The table below lists the volume per atom, density and band gap of 10 crystals of space group P-4m2, calculated with SCAN in VASP.

| crystal | volume per atom (Å³) | density (g/cm³) | band gap (eV) |
|---|---|---|---|
| In2PN | 20.2 | 5.656 | 0.00 |
| Zr2PdSb3 | 22.1 | 8.182 | 0.00 |
| InAuP2 | 22.1 | 7.026 | 0.00 |
| GeSnPb2 | 34.9 | 7.214 | 0.00 |
| AlIn5N6 | 14.6 | 6.507 | 0.26 |
| Si7Sn | 21.5 | 3.038 | 0.49 |
| Si3Ge | 20.6 | 3.158 | 0.55 |
| ZrHfSe4 | 23.7 | 6.839 | 0.55 |
| SiSnC2 | 12.9 | 5.485 | 1.38 |
| AlGaIn2P4 | 22.7 | 4.110 | 1.70 |

The density ranges from 3.038 g/cm³ for Si7Sn to 8.182 g/cm³ for Zr2PdSb3. On the whole, the density runs against the band gap: where the band gap is larger, the density is usually lower. An exception is SiSnC2: its band gap (1.38 eV) is larger than that of Si7Sn (0.49 eV), yet its density (5.485 g/cm³) is higher than that of Si7Sn (3.038 g/cm³). A comparison of ZrHfSe4 with In2PN also runs against the trend. With 0.55 eV against 0.00 eV, ZrHfSe4 has the larger band gap, but its density of 6.839 g/cm³ is higher than that of In2PN, which is 5.656 g/cm³. The 3 crystals that contain silicon have a mean density of 3.894 g/cm³, against 6.505 g/cm³ for the others.